The following table holds the Poisson's ratio, bulk modulus and lattice parameter a of 12 crystals with the rock-salt structure that contain nitrogen. All values come from calculations with r2SCAN in VASP.

| crystal | Poisson's ratio | bulk modulus (GPa) | a (Å) |
|---|---|---|---|
| BN | 0.18 | 399 | 3.49 |
| NbN | 0.34 | 321 | 4.45 |
| AlN | 0.16 | 278 | 4.03 |
| ZrN | 0.25 | 265 | 4.59 |
| VN | 0.28 | 336 | 4.11 |
| ScN | 0.19 | 213 | 4.51 |
| TiN | 0.22 | 296 | 4.24 |
| ThN | 0.29 | 187 | 5.17 |
| PaN | 0.31 | 235 | 4.95 |
| HfN | 0.26 | 292 | 4.51 |
| YN | 0.20 | 170 | 4.90 |
| TaN | 0.37 | 352 | 4.40 |

Crystals with a higher bulk modulus mostly have a smaller lattice parameter a. A case that does not fit is the comparison of NbN (bulk modulus 321 GPa, lattice parameter a 4.45 Å) with AlN (bulk modulus 278 GPa, lattice parameter a 4.03 Å), where the higher bulk modulus is accompanied by a larger lattice parameter a. The series TiN 4.24 Å, ZrN 4.59 Å, HfN 4.51 Å replaces one element by its heavier group neighbours, and the lattice parameter a goes up and down along the way. The largest value of the lattice parameter a belongs to ThN (5.17 Å) and the smallest to BN (3.49 Å).